For 20 crystals of space group R-3m, we calculated the net spin moments per atom with r2SCAN, running VASP. Here is what came out. All geometries come from an earlier relaxation with PBE+U. The mean atomic mass is not a calculated result. It follows directly from the formula.

| crystal | mean atomic mass (u) | net moment per atom (μB) |
|---|---|---|
| Ca2Mg2MnO5 | 26 | 0.000 |
| Ba2VTeO6 | 55 | 0.000 |
| Cs2ZrNi3F12 | 42 | 0.111 |
| NbCo5O8 | 37 | 0.146 |
| K2Co3SnF12 | 33 | 0.169 |
| MnRu2O6 | 39 | 0.181 |
| Rb4Ni3HgF12 | 47 | 0.300 |
| Rb2MnCo3F12 | 35 | 0.333 |
| Cs2V3AgF12 | 42 | 0.333 |
| Cs4Mn3NiF12 | 49 | 0.350 |
| Na5FeF8 | 23 | 0.357 |
| Na3Li2FeF8 | 21 | 0.357 |
| MnCu5F8 | 37 | 0.430 |
| K2CaCo2F8 | 30 | 0.462 |
| Rb2Cr3TlF12 | 42 | 0.500 |
| Rb3Co2NiF9 | 40 | 0.534 |
| Ta4Mn3O12F2 | 53 | 0.714 |
| K2Mn3PdO6 | 37 | 0.905 |
| Fe3Cu3MoO8 | 39 | 0.953 |
| Li2Mn3FeO8 | 26 | 1.054 |

Across these crystals, the mean atomic mass does not follow the net spin moment per atom in any obvious direction. The mean net spin moment per atom is 0.680 μB among the 4 crystals that contain iron and 0.342 μB among those that don't.

Whether all of these crystals can be made is not something these calculations tell us, and some are known only on paper.